# Calculated layer spacing, minimum direct gap and mean nearest-neighbour distance for sheets that contain selenium

This table records the calculated layer spacing, minimum direct gap and mean nearest-neighbour distance for 12 sheets that contain selenium. All calculations were done with LDA in GPAW 26.7.0.

```
crystal                      form  layer spacing (Å)  minimum direct gap (eV)  mean nearest-neighbour distance (Å)
WSeS                     4 layers             6.2066                    1.795                                 2.43
HfSe2                    4 layers             5.9900                    1.220                                 2.63
GaInSe2   turned 180°, Se over Se             8.7914                    1.376                                 2.53
ZrSe2                    2 layers             5.9441                    0.957                                 2.65
GaInTeSe                 3 layers             8.1561                    0.917                                 2.60
AlSe                     2 layers             8.0898                    2.424                                 2.43
WTeSe        parallel, Se over Te             7.4388                    0.998                                 2.57
In2SeS        parallel, S over Se             8.8579                    1.414                                 2.55
Bi2TeSe2                 2 layers             9.4940                    0.616                                 2.91
HfSeS         parallel, S over Se             6.4426                    1.342                                 2.55
Ga2SeS        parallel, S over Se             8.4612                    2.003                                 2.38
MoSeS                    2 layers             6.2020                    1.061                                 2.42
```

Across the table, the mean nearest-neighbour distance was generally smaller for crystals whose minimum direct gap was larger. In2SeS did not follow this tendency. Its minimum direct gap was larger than that of MoSeS (1.414 eV against 1.061 eV), yet its mean nearest-neighbour distance was larger, at 2.55 Å against 2.42 Å.

Splitting the table gave a mean minimum direct gap of 0.844 eV for the 3 crystals that contain tellurium and of 1.510 eV for the rest. Of the crystals in the table, AlSe had the largest minimum direct gap, at 2.424 eV, and Bi2TeSe2 the smallest minimum direct gap, at 0.616 eV.